# Point defects in crystals that contain arsenic: calculated density of states near the Fermi level and defect formation energy

The table below lists the density of states near the Fermi level and defect formation energy of 9 point defects in crystals that contain arsenic, which I calculated with PBEsol in Quantum ESPRESSO.

| crystal | crystal structure | defect | DOS within 0.4 eV of the Fermi level (states/eV per atom) | defect formation energy (eV) |
|---|---|---|---|---|
| CaFe2AsP | I4mm | P-on-As antisite, cell of 25 atoms | 0.53 | -0.89 |
| ScAs | rock salt | Cu interstitial, cell of 33 atoms | 0.18 | 0.78 |
| AlGaAsN | P3m1 | As vacancy (next to 3 Al and 1 Ga), cell of 31 atoms | 0.16 | 1.26 |
| Ga3Sb2As | P3m1 | Ga interstitial, cell of 25 atoms | 0.13 | 1.54 |
| Zn4HgAs3 | P4/mmm | Hg interstitial, cell of 33 atoms | 0.27 | 1.80 |
| ZnSiSbAs | R3m | As vacancy, cell of 27 atoms | 0.16 | 2.07 |
| ZrCuSiAs | P4/nmm | As-on-Cu antisite, cell of 32 atoms | 0.29 | 2.44 |
| CaHfAs2 | R-3m | Ca vacancy, −0.5% biaxial strain in the (0001) plane, cell of 27 atoms | 0.25 | 4.07 |
| SrZrAs2 | R-3m | Sr vacancy, cell of 27 atoms | 0.29 | 4.07 |

Within this table, the density of states near the Fermi level does not follow the defect formation energy in either direction.

Defect energies are given for neutral defects, with atoms exchanged with the pure elements.